Crystals of space group P4_2nm: lattice parameter a and band gap

The table below lists the lattice parameter a and band gap of 8 crystals of space group P4_2nm, which we calculate with PBE in VASP. The mean atomic mass needs no calculation, since the formula fixes it.

```
crystal   a (Å)  mean atomic mass (u)  band gap (eV)
CrO2      4.466                    28           0.00
VO2       4.568                    28           0.00
TiO2      4.651                    27           1.94
TiTaAlO6  4.623                    39           1.97
MgTaNbO6  4.772                    44           2.46
MnO2      4.438                    29           0.44
ScTiTaO6  4.754                    41           2.29
TiTaGaO6  4.682                    44           1.79
```

A mean band gap of 2.13 eV holds for the 4 crystals that contain tantalum, against 0.59 eV for the remaining ones. Crystals with a larger band gap mostly have a larger lattice parameter a as well. Compare TiTaAlO6 with TiTaGaO6: TiTaAlO6 has the larger band gap, 1.97 eV against 1.79 eV, while its lattice parameter a of 4.623 Å is smaller than the 4.682 Å of TiTaGaO6. Measured band gaps are usually larger than those from PBE.